Calculated formation energy, mean nearest-neighbour distance and isotopically pure lattice thermal conductivity at 300 K of crystals that contain zinc

Calculations with PET-MAD-S 1.6+D3(BJ) in UPET 0.3.1 gave the formation energy, mean nearest-neighbour distance and isotopically pure lattice thermal conductivity at 300 K of 10 crystals that contain zinc, which are listed here.

\begin{tabular}{lrrr}
\hline
crystal & formation energy (eV/atom) & mean nearest-neighbour distance (Å) & lattice thermal conductivity at 300 K, single isotopes (W/(m K)) \\
\hline
CdZnS2 (P-4m2) & -0.942 & 2.3846 & 14.26 \\
Zn2CdHgS4 (R3m) & -0.775 & 2.3912 & 1.25 \\
MgZnSeS (P3m1) & -1.250 & 2.4193 & 14.45 \\
LiZnP (half-Heusler) & -0.687 & 2.4517 & 12.50 \\
MgZnSe2 (P3m1) & -1.141 & 2.4740 & 16.81 \\
Li2Zn2AsP (P-4m2) & -0.666 & 2.4786 & 7.30 \\
Zn2CdHgSe4 (R3m) & -0.646 & 2.5094 & 1.08 \\
ZnCd4Te3Se2 (R3m) & -0.616 & 2.6542 & 3.22 \\
Zn2CdHgTe4 (R3m) & -0.446 & 2.6945 & 2.08 \\
Zn2Cd3Te5 (R3m) & -0.534 & 2.7157 & 3.80 \\
\hline
\end{tabular}

Of the crystals listed, MgZnSe2 has the highest isotopically pure lattice thermal conductivity at 300 K (16.81 W/(m K)) and Zn2CdHgSe4 the lowest isotopically pure lattice thermal conductivity at 300 K (1.08 W/(m K)). In most cases, a higher isotopically pure lattice thermal conductivity at 300 K goes with a lower formation energy. The tendency does not hold for Zn2Cd3Te5 and Zn2CdHgS4. Although Zn2Cd3Te5 has the higher isotopically pure lattice thermal conductivity at 300 K, 3.80 W/(m K) compared with 1.25 W/(m K), its formation energy of -0.534 eV/atom is higher than the -0.775 eV/atom of Zn2CdHgS4.